Listed here are 7 bismuth-doped crystals that contain germanium with their substitution energy and distance to the site's neighbours, all calculated with PBEsol using GPAW.

| crystal | crystal structure | defect | substitution energy (eV) | mean distance to neighbours (Å) |
|---|---|---|---|---|
| Si2GeSn | R3m | Bi-doped, cell of 28 atoms | 0.97 | 2.682 |
| Ge3Sn | R3m | Bi-doped, cell of 28 atoms | 0.94 | 2.822 |
| SnGeSiC | R3m | Bi-doped, cell of 28 atoms | 1.45 | 2.465 |
| Si2Ge3Sn | P3m1 | Bi-doped, cell of 24 atoms | 0.89 | 2.722 |
| SrGaGeH | P3m1 | Bi-doped, cell of 36 atoms | 3.80 | 2.539 |
| SiGe | wurtzite | Bi-doped, cell of 36 atoms | 1.51 | 2.649 |
| Ge7Sn | P3m1 | Bi-doped, cell of 32 atoms | 0.80 | 2.716 |

Crystals with a larger distance to the site's neighbours tend to have a lower substitution energy. One departure from the tendency involves Bi-doped Ge3Sn and Bi-doped Ge7Sn. Although Bi-doped Ge3Sn has the larger distance to the site's neighbours of the two, at 2.822 Å against 2.716 Å, its substitution energy of 0.94 eV is higher than the 0.80 eV of Bi-doped Ge7Sn. The values of distance to the site's neighbours span the interval between Bi-doped SnGeSiC, with 2.465 Å, and Bi-doped Ge3Sn, with 2.822 Å. All defects are taken to be neutral, with energies referred to exchange of atoms with the pure elements.